This table covers substitution energy, distance to the site's neighbours and change in volume per atom for 16 point defects in crystals that contain sulfur. The numbers come from calculations. They were run in the unnamed plane-wave code with r2SCAN+rVV10.

| crystal | crystal structure | defect | substitution energy (eV) | mean distance to neighbours (Å) | change in volume (%) |
|---|---|---|---|---|---|
| WS2 | P6_3/mmc | Pb-doped, cell of 24 atoms | 6.9 | 2.604 | 4.736 |
| ZrS2 | CdI2 type | C-doped, cell of 27 atoms | 5.9 | 2.203 | -1.420 |
| HfS2 | CdI2 type | Mg-doped, cell of 27 atoms | 4.2 | 2.582 | -2.161 |
| SnS | Pnma | Re-doped, cell of 32 atoms | 3.7 | 2.371 | -2.208 |
| AgSbS | Pnma | N-doped, cell of 24 atoms | 2.8 | 2.134 | -3.865 |
| Ga3Se2S | P3m1 | Bi-doped, cell of 36 atoms | 2.7 | 2.647 | 1.930 |
| V2AuPdS4 | P-3m1 | Mn-doped, cell of 32 atoms | 1.9 | 2.289 | -0.784 |
| Ga2S3 | Cc | Cd-doped, cell of 30 atoms | 1.5 | 2.499 | 1.475 |
| CdAg2SiS4 | Pmn2_1 | Cu-doped, cell of 32 atoms | 1.4 | 2.305 | -2.687 |
| Cu2ZnSnS4 | I-4 | Rh-doped, cell of 32 atoms | 1.3 | 2.286 | -2.150 |
| Cu3AsS4 | Pmn2_1 | Te-doped, cell of 32 atoms | 1.1 | 2.516 | 2.590 |
| WMoTe2S2 | P-6m2 | Br-doped, −1.6% biaxial strain in the (0001) plane, cell of 24 atoms | 1.1 | 2.656 | 1.017 |
| TaWSe2S2 | P3m1 | Br-doped, cell of 24 atoms | 0.8 | 2.613 | -1.311 |
| TaMoS4 | P-6m2 | V-doped, +1% biaxial strain in the (0001) plane, cell of 24 atoms | 0.0 | 2.372 | -0.622 |
| W2SeS3 | P3m1 | V-doped, +1% biaxial strain in the (0001) plane, cell of 24 atoms | -0.3 | 2.367 | -1.482 |
| PdGeS3 | C2/m | Si-doped, cell of 30 atoms | -1.0 | 2.143 | -0.502 |

Sort the crystals by substitution energy. The change in volume per atom then shows no clear order. Among these crystals, Pb-doped WS2 has the highest substitution energy. Si-doped PdGeS3 has the lowest one.

All defects here carry no charge. Atoms are exchanged with the pure elements.